Using Quantum ESPRESSO 7.5 at the PBEsol level, we have calculated the outward shift of the neighbours, gap between filled and empty levels and maximum shift of a host atom of 6 point defects in crystals that contain silicon. The results are collected in the table below.

<table>
<tr><th>crystal</th><th>crystal structure</th><th>defect</th><th>mean outward shift of neighbours (Å)</th><th>gap between filled and empty levels (eV)</th><th>max. shift of a host atom (Å)</th></tr>
<tr><td>Li2SiO3</td><td>Cmc2_1</td><td>Li-on-Si antisite, cell of 36 atoms</td><td>0.2</td><td>0.00</td><td>0.308</td></tr>
<tr><td>SiGe7</td><td>P3m1</td><td>Si-on-Ge antisite (site 5 of 7), cell of 32 atoms</td><td>0.0</td><td>0.11</td><td>0.046</td></tr>
<tr><td>SiO2</td><td>P4_2/mnm</td><td>O vacancy, cell of 23 atoms</td><td>0.0</td><td>3.60</td><td>0.081</td></tr>
<tr><td>Si5GeN8</td><td>Pm</td><td>N vacancy (site 3 of 8), cell of 27 atoms</td><td>−0.1</td><td>0.00</td><td>0.373</td></tr>
<tr><td>SiC</td><td>zinc blende</td><td>C-on-Si antisite, cell of 54 atoms</td><td>−0.2</td><td>1.24</td><td>0.205</td></tr>
<tr><td>Si7Sn5</td><td>Cm</td><td>Si vacancy (site 5 of 7), cell of 23 atoms</td><td>−0.3</td><td>0.00</td><td>0.731</td></tr>
</table>

A larger gap between filled and empty levels is, for the most part, accompanied by a smaller maximum shift of a host atom. One exception is the O vacancy in SiO2 relative to the Si-on-Ge antisite in SiGe7. The gap between filled and empty levels is 3.60 eV for the O vacancy in SiO2 and 0.11 eV for the Si-on-Ge antisite in SiGe7, but the maximum shift of a host atom of the O vacancy in SiO2, 0.081 Å, is larger than the 0.046 Å of the Si-on-Ge antisite in SiGe7.